The work function, mean nearest-neighbour distance and surface energy of 14 films with (11-20) faces that contain carbon were calculated with PBEsol, using GPAW, and are collected in the table.

```json
[
  {"crystal": "SiC2(11-20)", "crystal structure": "P-3m1", "film": "7.3 Å", "work function (eV)": 4.90, "mean nearest-neighbour distance (Å)": 1.596, "surface energy (J/m²)": 1.906},
  {"crystal": "TaSi2C3(11-20)", "crystal structure": "P3m1", "film": "4.2 Å", "work function (eV)": 4.57, "mean nearest-neighbour distance (Å)": 1.773, "surface energy (J/m²)": 1.394},
  {"crystal": "TaSiC2(11-20)", "crystal structure": "R3m", "film": "4.8 Å", "work function (eV)": 4.54, "mean nearest-neighbour distance (Å)": 1.890, "surface energy (J/m²)": 2.125},
  {"crystal": "AlInCO(11-20)", "crystal structure": "P3m1", "film": "8.5 Å", "work function (eV)": 4.41, "mean nearest-neighbour distance (Å)": 1.940, "surface energy (J/m²)": 1.169},
  {"crystal": "V2C(11-20)", "crystal structure": "CdI2 type", "film": "7.2 Å", "work function (eV)": 3.79, "mean nearest-neighbour distance (Å)": 1.976, "surface energy (J/m²)": 3.643},
  {"crystal": "Nb2CN(11-20)", "crystal structure": "P3m1", "film": "4.9 Å", "work function (eV)": 3.97, "mean nearest-neighbour distance (Å)": 1.991, "surface energy (J/m²)": 1.596},
  {"crystal": "Al2CS(11-20)", "crystal structure": "R3m", "film": "5.2 Å", "work function (eV)": 4.46, "mean nearest-neighbour distance (Å)": 1.999, "surface energy (J/m²)": 1.442},
  {"crystal": "SnGeSiC(11-20)", "crystal structure": "P3m1", "film": "5.6 Å", "work function (eV)": 4.97, "mean nearest-neighbour distance (Å)": 2.049, "surface energy (J/m²)": 1.065},
  {"crystal": "NbSiGeC(11-20)", "crystal structure": "P3m1", "film": "5.5 Å", "work function (eV)": 3.97, "mean nearest-neighbour distance (Å)": 2.068, "surface energy (J/m²)": 1.360},
  {"crystal": "TiMoC2(11-20)", "crystal structure": "R-3m", "film": "7.6 Å", "work function (eV)": 4.12, "mean nearest-neighbour distance (Å)": 2.076, "surface energy (J/m²)": 3.337},
  {"crystal": "ZrWC2(11-20)", "crystal structure": "P-6m2", "film": "6.1 Å", "work function (eV)": 3.50, "mean nearest-neighbour distance (Å)": 2.079, "surface energy (J/m²)": 2.694},
  {"crystal": "TaNbC2(11-20)", "crystal structure": "P-6m2", "film": "9.2 Å", "work function (eV)": 4.17, "mean nearest-neighbour distance (Å)": 2.082, "surface energy (J/m²)": 2.488},
  {"crystal": "ZrHfC2(11-20)", "crystal structure": "R-3m", "film": "6.6 Å", "work function (eV)": 3.23, "mean nearest-neighbour distance (Å)": 2.164, "surface energy (J/m²)": 3.621},
  {"crystal": "KAgMo2C2(11-20)", "crystal structure": "P-6m2", "film": "6.2 Å", "work function (eV)": 3.28, "mean nearest-neighbour distance (Å)": 2.243, "surface energy (J/m²)": 1.121}
]
```

In most cases, the mean nearest-neighbour distance is smaller where the work function is larger. SnGeSiC(11-20) and AlInCO(11-20) depart from this tendency. SnGeSiC(11-20) has the larger work function (4.97 eV against 4.41 eV), yet its mean nearest-neighbour distance (2.049 Å) is larger than that of AlInCO(11-20) (1.940 Å). Among the entries, the largest mean nearest-neighbour distance belongs to KAgMo2C2(11-20), at 2.243 Å, and the smallest to SiC2(11-20), at 1.596 Å.